Calculated density of states near the Fermi level and work function of films that contain niobium

For each of 9 films that contain niobium, density of states near the Fermi level and work function are given. These were obtained with PBE, run in VASP. Structures were relaxed beforehand with PBEsol, not with the method used here.

\begin{tabular}{lrrrr}
\hline
crystal & crystal structure & film & DOS within 0.2 eV of the Fermi level (states/eV per atom) & work function (eV) \\
\hline
Ti2NbAl3(10-10) & P-3m1 & 15.6 Å & 0.79 & 4.045 \\
TaNbVWO8(100) & Imm2 & 10.0 Å & 0.47 & 3.913 \\
Nb5Cd9Pb6(111) & – & 12 Å, Pb at the surface & 0.62 & 3.855 \\
NbH(001) & I4/mmm & 5.9 Å & 0.98 & 3.805 \\
NbMoN2(11-20) & P-6m2 & 4.3 Å & 0.61 & 3.798 \\
ZrNb3C4(11-20) & R-3m & 6.4 Å & 0.41 & 3.782 \\
TaNbN(11-20) & P3m1 & 7.7 Å & 0.61 & 3.622 \\
Nb2CN(10-10) & P-3m1 & 7.8 Å & 0.49 & 3.597 \\
Nb2WMo2(10-11) & R-3m & 11.3 Å & 0.77 & 3.384 \\
\hline
\end{tabular}

The work function ranges from 3.384 eV for Nb2WMo2(10-11) to 4.045 eV for Ti2NbAl3(10-10). The density of states near the Fermi level and the work function vary independently of each other in this set, as far as can be seen.